Table: density, elastic constant C11, Fermi velocity and maximum zone-centre phonon frequency without LO shift for crystals that contain indium

Below are calculated density, elastic constant C11, Fermi velocity and maximum zone-centre phonon frequency without LO shift for 7 crystals that contain indium. The method throughout is PBEsol, and the code is the unnamed code.

| crystal | density (g/cm³) | C11 (GPa) | mean Fermi velocity (×10⁵ m/s) | max. phonon at Γ, no LO shift (cm⁻¹) |
|---|---|---|---|---|
| LiInTe2 (R-3m) | 5.96 | 71 | 3.79 | 235 |
| LiIn2Ge (Heusler) | 6.00 | 34 | 6.53 | 215 |
| In2Co (P4/mmm) | 8.48 | 186 | 4.78 | 235 |
| InPd2Sb (P-6m2) | 9.43 | 141 | 7.32 | 216 |
| NbMnInCo (F-43m) | 9.49 | 313 | 1.60 | 249 |
| InAgAuPd (P3m1) | 10.90 | 97 | 8.67 | 193 |
| InAuPd (half-Heusler) | 11.38 | 102 | 9.65 | 162 |

On the whole, the maximum zone-centre phonon frequency without LO shift goes down as the Fermi velocity goes up. Expect some exceptions. For InPd2Sb and LiIn2Ge the rule breaks down. The Fermi velocity is 7.32 ×10⁵ m/s for InPd2Sb and 6.53 ×10⁵ m/s for LiIn2Ge, while the maximum zone-centre phonon frequency without LO shift is 216 cm⁻¹ for InPd2Sb and 215 cm⁻¹ for LiIn2Ge, so the maximum zone-centre phonon frequency without LO shift of InPd2Sb is higher.